### Table of volume per atom and density for crystals of space group Pm

Using SevenNet with SevenNet-0+D3(BJ), we calculated the volume per atom and density for 13 crystals of space group Pm. The table shows what came out. We list the mean atomic mass for reference. It is worked out from the formula, not from the calculations.

```
crystal        volume per atom (Å³)  mean atomic mass (u)  density (g/cm³)
ScBi2SbTe4Se2                 30.00                 125.3              6.9
Sb2As2Te5Se                   28.49                 111.0              6.5
Bi2Sb2TeSe2S3                 26.44                 104.3              6.6
MgHg3O4                       16.29                  86.3              8.8
Ga3In5Se5S3                   26.72                  79.6              4.9
LaLuY2O6                      14.02                  58.8              7.0
Hf2Ti2BrN4Cl3                 18.36                  57.9              5.2
Ta2VSbO10                     12.08                  49.6              6.8
SiGeSn2O8                     10.53                  38.8              6.1
MgZn3O4                       12.09                  35.6              4.9
Al2InN3                       12.08                  35.1              4.8
Al3GaB2P6                     16.97                  29.8              2.9
ZnBe3SeO3                     11.11                  27.4              4.1
```

The largest volume per atom belongs to ScBi2SbTe4Se2 (30.00 Å³). The smallest volume per atom belongs to SiGeSn2O8 (10.53 Å³). As a rule of thumb for this table, the volume per atom is larger in crystals whose mean atomic mass is higher. Not every pair fits. Ta2VSbO10 has a mean atomic mass of 49.6 u and Al3GaB2P6 one of 29.8 u, so the mean atomic mass of Ta2VSbO10 is higher, but the volume per atom of Ta2VSbO10 is smaller: 12.08 Å³, compared with 16.97 Å³ for Al3GaB2P6. Among the crystals that contain tellurium, 3 in all, the mean volume per atom is 28.31 Å³, while the remaining crystals average 15.02 Å³.